# Electron affinity, ionisation energy and minimum direct gap of sheets that contain bromine

For 15 sheets that contain bromine, the electron affinity, ionisation energy and minimum direct gap were calculated with PBE+D3(BJ) using GPAW. The results are given in the table.

```
crystal              form  electron affinity (eV)  ionisation energy (eV)  minimum direct gap (eV)
In2PBr       single layer                   5.241                   5.533                     0.93
Re3Te2Se2Br      2 layers                   5.024                   5.737                     0.88
Bi2BrClO2        2 layers                   4.835                   7.212                     2.44
CdHgBr4          2 layers                   4.825                   6.965                     2.14
Bi4BrCl3O4       2 layers                   4.804                   7.302                     2.53
GaAgBr4          2 layers                   4.768                   5.998                     1.23
ScAgBr4          2 layers                   4.633                   5.968                     1.34
AgSbBr4          2 layers                   4.624                   6.013                     1.40
ZrBrN            2 layers                   4.565                   6.399                     1.83
Nb3Br8           2 layers                   4.268                   4.502                     0.23
CuTeBr           2 layers                   4.204                   5.123                     1.01
HfBrN            2 layers                   3.970                   6.091                     2.12
ZnCdBr4      single layer                   3.708                   7.061                     3.36
LiCuBr2          2 layers                   3.340                   5.462                     2.12
CaHBr            2 layers                   2.694                   6.871                     4.20
```

Crystals with a higher ionisation energy tend to have a larger minimum direct gap, although not without exception. GaAgBr4 and LiCuBr2 do not follow this trend. GaAgBr4 has the higher ionisation energy (5.998 eV against 5.462 eV), but its minimum direct gap is smaller (1.23 eV against 2.12 eV). Likewise, the ionisation energy of Bi2BrClO2 (7.212 eV) is higher than that of CaHBr (6.871 eV), while the minimum direct gap of Bi2BrClO2 (2.44 eV) is smaller than that of CaHBr (4.20 eV). A similar ionisation energy does not imply a similar minimum direct gap, as seen for CdHgBr4 (6.965 eV, 2.14 eV) and CaHBr (6.871 eV, 4.20 eV). CaHBr has the largest minimum direct gap of all entries, 4.20 eV, while Nb3Br8 has the smallest minimum direct gap, 0.23 eV.